Calculated defect formation energy, maximum gap near the Fermi level and maximum shift of a host atom for oxygen interstitials

Unnamed-code calculations with rVV10 gave the defect formation energy, maximum gap near the Fermi level and maximum shift of a host atom of the 9 oxygen interstitials set out in the table.

| crystal | crystal structure | defect | defect formation energy (eV) | max. gap near the Fermi level (eV) | max. shift of a host atom (Å) |
|---|---|---|---|---|---|
| W4Te7Se | Cm | O interstitial, cell of 25 atoms | −1.3 | 0.7 | 0.094 |
| Ge3As2P | C2/m | O interstitial, cell of 37 atoms | −2.1 | 0.3 | 0.147 |
| BN | R3m | O interstitial, cell of 51 atoms | 1.6 | 3.1 | 0.232 |
| SnO | Pmn2_1 | O interstitial, +2.4% biaxial strain in the (010) plane, cell of 33 atoms | 1.7 | 1.2 | 0.411 |
| CdPbSeS | R3m | O interstitial, cell of 29 atoms | −0.7 | 1.0 | 0.647 |
| AlB5N6 | Cm | O interstitial, cell of 37 atoms | 0.3 | 1.7 | 0.842 |
| GeSb2S4 | R3m | O interstitial, cell of 29 atoms | −0.8 | 0.4 | 1.078 |
| WMoTeSe3 | Cm | O interstitial, cell of 25 atoms | 0.1 | 0.3 | 1.229 |
| Hf5Se9S | P3m1 | O interstitial, cell of 46 atoms | −1.9 | 0.3 | 2.609 |

Maximum gap near the Fermi level and defect formation energy broadly go together here: a larger maximum gap near the Fermi level usually comes with a higher defect formation energy. The O interstitial in W4Te7Se goes against this: its maximum gap near the Fermi level is larger than that of the O interstitial in WMoTeSe3 (0.7 eV against 0.3 eV), yet its defect formation energy is lower (−1.3 eV against 0.1 eV). The energies listed are for neutral defects, referenced to the pure elements for the atoms added or removed.